The table lists the formation energy, volume per atom, band gap and effective electron mass of 7 crystals of 5 elements, which I calculated with PBE in SIESTA 5.4.2.

```
crystal        structure  formation energy (eV/atom)  volume per atom (Å³)  band gap (eV)  electron mass (mₑ)
SrLi2TaNbO7         Cmmm                     -2.8042                 12.18            1.7                0.42
CaLi2MgP2O8          P-3                     -2.5407                 10.79            5.5                0.48
ZrSiGeSnO8           P-1                     -2.1319                 10.91            1.7                0.29
Cs2AlInBr4Cl2     I4/mmm                     -1.7473                 34.55            2.1                0.35
MgZnGaCuS4           I-4                     -0.8612                 20.77            1.4                0.19
Al4GaIn2As6P          Cm                     -0.4174                 24.97            1.0                0.07
MgSi2Ge2Sn3N8         P1                     -0.3227                 13.47            1.1                0.69
```

MgSi2Ge2Sn3N8 has the highest formation energy in the table (-0.3227 eV/atom), and SrLi2TaNbO7 has the lowest formation energy (-2.8042 eV/atom). Broadly, the band gap falls as the formation energy rises across the table, though not in every case. One exception is Cs2AlInBr4Cl2: its formation energy is higher than that of SrLi2TaNbO7 (-1.7473 eV/atom against -2.8042 eV/atom), yet its band gap is larger (2.1 eV against 1.7 eV). Band gaps calculated with PBE are usually smaller than measured ones.